### Calculated formation energy, band gap and volume per atom of crystals that contain oxygen

For this exercise we take 15 crystals that contain oxygen and tabulate their formation energy, band gap and volume per atom, values that were calculated with AM05 using Quantum ESPRESSO 7.5.

```json
[
  {"crystal": "ScAlO3 (R3c)", "formation energy (eV/atom)": -3.197, "band gap (eV)": 4.78, "volume per atom (Å³)": 9.8},
  {"crystal": "KNaTaNbO6 (Pmmm)", "formation energy (eV/atom)": -2.536, "band gap (eV)": 1.84, "volume per atom (Å³)": 12.6},
  {"crystal": "YInO3 (R32)", "formation energy (eV/atom)": -2.506, "band gap (eV)": 2.65, "volume per atom (Å³)": 13.6},
  {"crystal": "KNbO3 (P4mm)", "formation energy (eV/atom)": -2.490, "band gap (eV)": 1.56, "volume per atom (Å³)": 12.9},
  {"crystal": "LiNbO3 (P4mm)", "formation energy (eV/atom)": -2.480, "band gap (eV)": 1.89, "volume per atom (Å³)": 12.6},
  {"crystal": "HfGeO4 (P-42_1m)", "formation energy (eV/atom)": -2.454, "band gap (eV)": 2.50, "volume per atom (Å³)": 10.9},
  {"crystal": "ScInO3 (R-3)", "formation energy (eV/atom)": -2.453, "band gap (eV)": 2.99, "volume per atom (Å³)": 13.0},
  {"crystal": "HfWO4 (P4/mmm)", "formation energy (eV/atom)": -2.360, "band gap (eV)": 0.00, "volume per atom (Å³)": 10.2},
  {"crystal": "SrPbO3 (Imma)", "formation energy (eV/atom)": -1.704, "band gap (eV)": 0.51, "volume per atom (Å³)": 14.9},
  {"crystal": "BaPbO3 (Imma)", "formation energy (eV/atom)": -1.690, "band gap (eV)": 0.25, "volume per atom (Å³)": 15.9},
  {"crystal": "Li8S3O (Pm-3m)", "formation energy (eV/atom)": -1.334, "band gap (eV)": 2.98, "volume per atom (Å³)": 13.4},
  {"crystal": "Al2CO (I-42d)", "formation energy (eV/atom)": -1.155, "band gap (eV)": 1.78, "volume per atom (Å³)": 11.3},
  {"crystal": "BaAg2O2 (P-3m1)", "formation energy (eV/atom)": -0.889, "band gap (eV)": 0.00, "volume per atom (Å³)": 16.9},
  {"crystal": "InAgO (P4/mmm)", "formation energy (eV/atom)": -0.190, "band gap (eV)": 0.00, "volume per atom (Å³)": 17.1},
  {"crystal": "InHgO (P4/mmm)", "formation energy (eV/atom)": -0.082, "band gap (eV)": 0.00, "volume per atom (Å³)": 18.9}
]
```

Broadly speaking, the crystals with a higher formation energy are also those with a larger volume per atom, though the link is a tendency rather than a rule. Al2CO and YInO3 go against this tendency. Al2CO has the higher formation energy (-1.155 eV/atom against -2.506 eV/atom), yet its volume per atom is smaller: 11.3 Å³ against 13.6 Å³. The 3 crystals that contain niobium have a mean formation energy of -2.502 eV/atom, while the others average -1.668 eV/atom. Of all the crystals in the table, InHgO has the highest formation energy, -0.082 eV/atom, and ScAlO3 the lowest, -3.197 eV/atom.